## Data brief: Debye temperature, formation energy, shear modulus and Poisson's ratio of crystals of four elements

The table lists the Debye temperature, formation energy, shear modulus and Poisson's ratio of 15 crystals of four elements, calculated with SevenNet-l3i5 in SevenNet 0.13.0.

| crystal | elastic Debye temperature (K) | formation energy (eV/atom) | shear modulus (GPa) | Poisson's ratio |
|---|---|---|---|---|
| ScZrTaO6 (P4_2nm) | 543.9 | -3.213 | 88 | 0.3063 |
| NbAlMoC (P-6m2) | 427.9 | -0.363 | 64 | 0.3204 |
| NdCoNi2B4 (Pm) | 489.7 | -0.260 | 74 | 0.3078 |
| ZrCrAgSe4 (P2/m) | 174.7 | -0.756 | 13 | 0.3704 |
| ZrHfTiN3 (P3m1) | 554.5 | -1.731 | 124 | 0.2913 |
| Ba2NbRuO6 (Fm-3m) | 450.8 | -2.342 | 71 | 0.3113 |
| MgZnCd3Te5 (Cm) | 163.5 | -0.552 | 13 | 0.3394 |
| ZrHfPb2O6 (Cm) | 333.6 | -2.503 | 53 | 0.3064 |
| ZrAg2PbTe4 (Cmm2) | 77.8 | -0.407 | 3 | 0.3727 |
| MgCd2Hg3O6 (Cm) | 179.1 | -0.839 | 14 | 0.4179 |
| HfGe2SnO8 (P2) | 523.0 | -2.022 | 88 | 0.3012 |
| YSc2AlN4 (I4/mmm) | 740.1 | -1.565 | 120 | 0.2326 |
| CaZrAu2Sn2 (R3m) | 174.1 | -0.654 | 20 | 0.3665 |
| Ta2NbV2C5 (Immm) | 607.2 | -0.483 | 156 | 0.2776 |
| TiAl2W3C2 (P3m1) | 346.4 | -0.261 | 63 | 0.3428 |

On the whole, the shear modulus falls as the Poisson's ratio rises. Compare NbAlMoC with ZrHfPb2O6: the Poisson's ratio is 0.3204 against 0.3064, so higher for NbAlMoC, while the shear modulus of NbAlMoC is higher, 64 GPa against 53 GPa. A further exception is CaZrAu2Sn2 against MgZnCd3Te5. CaZrAu2Sn2 has the higher Poisson's ratio (0.3665 against 0.3394), yet its shear modulus, at 20 GPa, is higher than the 13 GPa of MgZnCd3Te5. Values of Poisson's ratio range from 0.2326 for YSc2AlN4 to 0.4179 for MgCd2Hg3O6.